For 9 films that contain oxygen, electron affinity, band gap and ionisation energy were calculated with VASP at the HSE06 level, and the results are collected below. All structures come from an earlier relaxation with r2SCAN.

<table>
<tr><th>crystal</th><th>crystal structure</th><th>film</th><th>electron affinity (eV)</th><th>band gap (eV)</th><th>ionisation energy (eV)</th></tr>
<tr><td>LaLuO3(11-20)</td><td>P3m1</td><td>3.7 Å</td><td>1.381</td><td>4.0</td><td>5.4</td></tr>
<tr><td>ScOF(010)</td><td>P2_1/c</td><td>7.7 Å</td><td>1.175</td><td>3.5</td><td>4.7</td></tr>
<tr><td>La2ZnNiO6(11-20)</td><td>R-3</td><td>8.2 Å</td><td>5.394</td><td>1.6</td><td>7.0</td></tr>
<tr><td>ZnO(110)</td><td>rock salt</td><td>15.1 Å</td><td>4.502</td><td>1.7</td><td>6.2</td></tr>
<tr><td>TaVO5(001)</td><td>P2_1/m</td><td>12.4 Å</td><td>4.966</td><td>1.9</td><td>6.9</td></tr>
<tr><td>K2O(110)</td><td>antifluorite</td><td>6.7 Å</td><td>1.371</td><td>1.9</td><td>3.3</td></tr>
<tr><td>Ag2O(111)</td><td>Pn-3m</td><td>11.1 Å</td><td>4.299</td><td>1.4</td><td>5.7</td></tr>
<tr><td>HfSiO4(100)</td><td>P-42_1m</td><td>6.7 Å</td><td>3.831</td><td>5.1</td><td>9.0</td></tr>
<tr><td>ScTaO4(010)</td><td>P-1</td><td>5.1 Å</td><td>1.204</td><td>3.6</td><td>4.8</td></tr>
</table>

Among these crystals, HfSiO4(100) has the highest ionisation energy (9.0 eV) and K2O(110) the lowest (3.3 eV). Crystals with a higher ionisation energy mostly have a larger electron affinity as well, though not in every case. The trend does not hold for HfSiO4(100) and ZnO(110). Although HfSiO4(100) has the higher ionisation energy (9.0 eV against 6.2 eV), its electron affinity is smaller: 3.831 eV against 4.502 eV.